The table lists the minimum direct gap and mean nearest-neighbour distance of 12 crystals that contain silicon. The values were calculated with PBEsol in SIESTA.

```
crystal     structure  minimum direct gap (eV)  mean nearest-neighbour distance (Å)
LiSiBO4           I-4                      7.0                                1.577
SiO2           P6_422                      5.9                                1.625
SiO2           rutile                      5.2                                1.768
LuScSi2O7          C2                      4.8                                1.729
Na2SiO3        Cmc2_1                      4.2                                1.854
ZrHfSi2O8        C222                      3.6                                1.835
SiSe2           I-42d                      2.4                                2.315
SiC              Imm2                      1.1                                1.779
Si4Ge            C2/m                      0.9                                2.372
SiGe3Sn2N8         Cm                      0.8                                1.962
Si7Ge            Pmm2                      0.6                                2.370
SiGe4           I-4m2                      0.4                                2.447
```

The smallest minimum direct gap is found for SiGe4, with 0.4 eV. The largest is found for LiSiBO4, with 7.0 eV. The table shows a tendency. The larger the minimum direct gap, the smaller the mean nearest-neighbour distance, in most cases.

Na2SiO3 goes against this tendency when set beside SiC. Its minimum direct gap is larger (4.2 eV against 1.1 eV). Its mean nearest-neighbour distance is larger (1.854 Å against 1.779 Å). The 6 crystals that contain oxygen have a mean minimum direct gap of 5.1 eV. The others have a mean of 1.0 eV.